Calculations with MACE-MPA-0+D3(BJ) in MACE 0.3.16 were carried out for 16 crystals that contain selenium. The table gives the resulting transverse speed of sound and density.

| crystal | transverse speed of sound (km/s) | density (g/cm³) |
|---|---|---|
| MgSe (zinc blende) | 2.319 | 3.286 |
| HgSe (wurtzite) | 1.110 | 7.809 |
| Mg2Cd6TeSe4S3 (Cm) | 1.660 | 4.768 |
| InCdAgSe3 (Cm) | 1.323 | 5.607 |
| Mg3Zn2Se5 (I4/mmm) | 2.959 | 5.138 |
| Zn3Hg3Te5Se (P3m1) | 1.486 | 6.794 |
| Zn2TeSe (P3m1) | 1.923 | 5.475 |
| Cd4Hg4Te6SeS (Pmm2) | 1.352 | 6.673 |
| Sc3SbTe4Se2 (Pm) | 1.919 | 5.615 |
| HgCdSe2 (Cm) | 1.258 | 6.664 |
| Na2Al2SeS3 (C2) | 2.048 | 2.534 |
| Cu2HgSiSe4 (I-4) | 1.719 | 6.199 |
| BaSrSeO (P4/mmm) | 2.450 | 4.966 |
| CdSe (zinc blende) | 1.412 | 5.491 |
| Y4Cu4SeS3O4 (I4mm) | 2.494 | 5.828 |
| Hg4Te3Se (R3m) | 1.266 | 7.721 |

Of the crystals in the table, Mg3Zn2Se5 has the highest transverse speed of sound (2.959 km/s) and HgSe the lowest (1.110 km/s). There is a general tendency for the density to be lower in crystals whose transverse speed of sound is higher. Y4Cu4SeS3O4 and Mg2Cd6TeSe4S3 run against this tendency. Y4Cu4SeS3O4 has the higher transverse speed of sound of the two (2.494 km/s against 1.660 km/s), yet its density is higher (5.828 g/cm³ against 4.768 g/cm³). The comparison of Mg3Zn2Se5 with Na2Al2SeS3 gives one more exception. Mg3Zn2Se5 has the higher transverse speed of sound (2.959 km/s, against 2.048 km/s for Na2Al2SeS3), while its density of 5.138 g/cm³ is nonetheless higher than the 2.534 g/cm³ found for Na2Al2SeS3. Averaged over the 6 crystals that contain mercury, the transverse speed of sound is 1.365 km/s. For the others the average is 2.051 km/s. The calculations say nothing about whether all of these crystals can be made. Some of them have not been made and exist only as proposals.